**Point defects in crystals that contain chlorine: maximum gap near the Fermi level, maximum shift of a host atom and defect formation energy**

Calculations with LDA in CP2K 2026.2 provided the maximum gap near the Fermi level, maximum shift of a host atom and defect formation energy for the 6 point defects in crystals that contain chlorine in the following table.

\begin{tabular}{lrrrrr}
\hline
crystal & crystal structure & defect & max. gap near the Fermi level (eV) & max. shift of a host atom (Å) & defect formation energy (eV) \\
\hline
Ti2BrN2Cl & R3m & N-on-Cl antisite, cell of 24 atoms & 0.95 & 0.224 & 5.17 \\
BiSCl & Pnma & Cl vacancy, cell of 23 atoms & 1.12 & 0.071 & 2.75 \\
CuBiSCl2 & Cmcm & Bi-on-S antisite, cell of 30 atoms & 0.29 & 0.795 & 2.13 \\
Cd2I3Cl & R-3m & Cd interstitial, cell of 25 atoms & 0.70 & 0.250 & 1.26 \\
AgCl & rock salt & Ag interstitial, cell of 33 atoms & 0.28 & 1.101 & 1.07 \\
K3I2Cl & C2/m & O interstitial, +2.4\% biaxial strain in the (11-20) plane, cell of 25 atoms & 1.96 & 0.741 & 0.47 \\
\hline
\end{tabular}

Where the maximum shift of a host atom is larger, the maximum gap near the Fermi level is in most cases smaller. For the O interstitial in K3I2Cl and the N-on-Cl antisite in Ti2BrN2Cl, the tendency is reversed. Although the O interstitial in K3I2Cl has the larger maximum shift of a host atom (0.741 Å against 0.224 Å), its maximum gap near the Fermi level of 1.96 eV is larger than that of the N-on-Cl antisite in Ti2BrN2Cl, 0.95 eV. The maximum shift of a host atom ranges from 0.071 Å for the Cl vacancy in BiSCl to 1.101 Å for the Ag interstitial in AgCl.

Defect energies refer to neutral defects, with atoms exchanged with the pure elements.